**Table of volume per atom and formation energy for crystals of three elements**

Here we collect the volume per atom and formation energy of 11 crystals of three elements. The values come from calculations with MACE-MPA-0, run in MACE. The column for mean atomic mass does not come from the calculations. It is taken from the formula.

| crystal | structure | volume per atom (Å³) | mean atomic mass (u) | formation energy (eV/atom) |
|---|---|---|---|---|
| Sn5Se3S2 | C2/m | 26.68 | 89.5 | -0.422 |
| InSiPb | P6_3/mmc | 25.46 | 116.7 | 0.365 |
| EuAlGe | P-6m2 | 23.57 | 83.9 | -0.557 |
| TaNb3P4 | C2/m | 16.32 | 72.9 | -0.597 |
| Yb4SO3 | Pm-3m | 15.79 | 96.5 | -2.794 |
| PdPtSi | P-62m | 14.74 | 109.9 | -0.706 |
| MgHfN2 | I-42d | 14.26 | 57.7 | -1.358 |
| Ti2AlN | P6_3/mmc | 13.19 | 34.2 | -1.205 |
| Co4WMo3 | P-6m2 | 13.17 | 88.4 | 0.226 |
| FeNi4Pd | P-3m1 | 12.07 | 66.2 | 0.054 |
| AlCuO2 | P4mm | 11.58 | 30.6 | -1.450 |

In this table, the volume per atom of Sn5Se3S2 is the largest, at 26.68 Å³. That of AlCuO2 is the smallest, at 11.58 Å³. In most cases, a larger volume per atom comes with a higher mean atomic mass.

EuAlGe and PdPtSi go against this trend. EuAlGe has the larger volume per atom of the two, 23.57 Å³ against 14.74 Å³. Yet its mean atomic mass is lower: 83.9 u against 109.9 u. Ti2AlN and Co4WMo3 match closely in volume per atom (13.19 Å³, 13.17 Å³). Yet the mean atomic mass of Ti2AlN is 34.2 u, while that of Co4WMo3 is 88.4 u.